# Band gap and mean nearest-neighbour distance of crystals of space group P2_1/c

The band gap and mean nearest-neighbour distance tabulated here were calculated for 11 crystals of space group P2_1/c. The calculations used LDA and were run in GPAW. The mean atomic mass listed here requires no calculation beyond averaging the atomic masses in the formula.

| crystal | band gap (eV) | mean atomic mass (u) | mean nearest-neighbour distance (Å) |
|---|---|---|---|
| SiSe2O6 | 4.15 | 31.3 | 1.729 |
| HfO2 | 3.92 | 70.2 | 2.058 |
| HfTiO4 | 2.18 | 48.4 | 1.955 |
| BaSnS2 | 1.60 | 80.0 | 2.666 |
| OsAsS | 1.23 | 99.1 | 2.326 |
| RuAsS | 1.00 | 69.4 | 2.311 |
| RuP4 | 0.62 | 45.0 | 2.203 |
| OsP4 | 0.50 | 62.8 | 2.205 |
| PdPtSe2S2 | 0.28 | 87.3 | 2.288 |
| PdPtAs4 | 0.00 | 100.2 | 2.435 |
| CuAgF4 | 0.00 | 41.2 | 1.887 |

The mean nearest-neighbour distance ranges from 1.729 Å for SiSe2O6 up to 2.666 Å for BaSnS2. As a rule, though not without exceptions, the crystals with a higher mean atomic mass are also those with a larger mean nearest-neighbour distance. HfO2 and OsP4 illustrate an exception: the mean atomic mass of HfO2 (70.2 u) is higher than that of OsP4 (62.8 u), but the mean nearest-neighbour distance of HfO2 (2.058 Å) is smaller than that of OsP4 (2.205 Å). OsAsS and BaSnS2 also run against the tendency, in that the higher mean atomic mass belongs to OsAsS (99.1 u, against 80.0 u for BaSnS2), while the mean nearest-neighbour distance of OsAsS, 2.326 Å, is smaller than the 2.666 Å found for BaSnS2. As a rule, LDA underestimates band gaps relative to measurement.